Computed formation energy and density of states near the Fermi level of crystals that contain nickel

This page collects the formation energy and density of states near the Fermi level of 8 crystals that contain nickel, as calculated with PBE in GPAW 26.7.0. The mean atomic mass is not a calculated result. It follows directly from the chemical formula.

| crystal | structure | formation energy (eV/atom) | DOS within 0.2 eV of the Fermi level (states/eV per atom) | mean atomic mass (u) |
|---|---|---|---|---|
| GaNi2As | Pmn2_1 | −0.337 | 0.39 | 65.51 |
| NiAg2Sn | Pm | 0.031 | 0.40 | 98.29 |
| TiNiSi | P4/nmm | −0.767 | 0.54 | 44.88 |
| NiAg2Sn | Heusler | 0.172 | 0.54 | 98.29 |
| GaNi3Bi | P-6m2 | 0.052 | 0.63 | 90.96 |
| Mn3Ni3Sn2 | Pm | −0.070 | 0.72 | 72.29 |
| Ni4Mo | I4/m | −0.092 | 1.08 | 66.14 |
| CoNi2Pt | P2/m | −0.026 | 1.34 | 92.85 |

The mean atomic mass and the formation energy go roughly together in this table, in that a higher mean atomic mass usually comes with a higher formation energy. One exception is NiAg2Sn (Pm) against GaNi3Bi: NiAg2Sn (Pm) has the higher mean atomic mass (98.29 u against 90.96 u), yet its formation energy is lower, at 0.031 eV/atom compared with 0.052 eV/atom. The 3 crystals that contain tin have a mean formation energy of 0.044 eV/atom, compared with −0.234 eV/atom for the rest. The formation energy is highest for NiAg2Sn (Heusler) and lowest for TiNiSi, at 0.172 eV/atom and −0.767 eV/atom respectively.